# Worked example: maximum atomic spin moment and gap between filled and empty levels of point defects in crystals that contain titanium

The maximum atomic spin moment and gap between filled and empty levels of 8 point defects in crystals that contain titanium were calculated with HSE06. The program was the unnamed code. The results are in the table. The atomic positions and cells had already been relaxed with PBEsol.

| crystal | crystal structure | defect | max. spin moment of an atom (μB) | gap between filled and empty levels (eV) |
|---|---|---|---|---|
| TiSi2O6 | C222 | 4.17% N | 0.5 | 2.6 |
| HfTiPb2O6 | P4mm | Ti vacancy, cell of 39 atoms | 0.6 | 1.1 |
| HfTiO4 | I-4m2 | V-doped, cell of 30 atoms | 0.8 | 2.7 |
| ZrHfTiGeO8 | I-4 | Ge vacancy, cell of 59 atoms | 0.7 | 2.2 |
| Ti2AlCuO6 | R3 | Li interstitial, cell of 41 atoms | 0.5 | 0.6 |
| TiSiN2O | Cc | N vacancy (next to 2 Si and 1 Ti), cell of 29 atoms | 0.4 | 1.3 |
| TiNiO3 | R-3 | Cr-doped, cell of 40 atoms | 2.4 | 0.3 |
| TiSiGeSnO8 | Imm2 | P-doped, cell of 36 atoms | 0.4 | 2.0 |

Of all the crystals, V-doped HfTiO4 has the largest gap between filled and empty levels. It is 2.7 eV. At the other end stands Cr-doped TiNiO3, with 0.3 eV. Compare the maximum atomic spin moment with the gap between filled and empty levels. No clear pattern appears.